This table holds the calculated minimum direct gaps of 8 crystals of space group Cm. The calculations were done in the unnamed code at the r2SCAN+rVV10 level. For the geometry, we used structures that had already been relaxed with PBEsol. The mean atomic mass in the table is not a calculated result. It follows directly from the formula.

| crystal | minimum direct gap (eV) | mean atomic mass (u) |
|---|---|---|
| CdPbSe2 | 1.520 | 119.4 |
| Pb2Bi2Te5 | 0.317 | 163.4 |
| Sc3Ga2InN6 | 1.864 | 39.4 |
| CdPbTe2 | 1.415 | 143.7 |
| AlGa4SbAs4 | 0.822 | 72.7 |
| TaAl2SbO8 | 3.810 | 40.4 |
| TaVAl2O8 | 2.546 | 34.5 |
| CdPbS2 | 1.633 | 95.9 |

On the whole, a larger minimum direct gap tends to come with a lower mean atomic mass. This does not hold for CdPbSe2 and AlGa4SbAs4. The minimum direct gap of CdPbSe2 is larger (1.520 eV against 0.822 eV), but its mean atomic mass of 119.4 u is higher than the 72.7 u of AlGa4SbAs4. Averaged over the 3 crystals that contain aluminium, the minimum direct gap is 2.393 eV. For the remaining crystals the mean is 1.350 eV.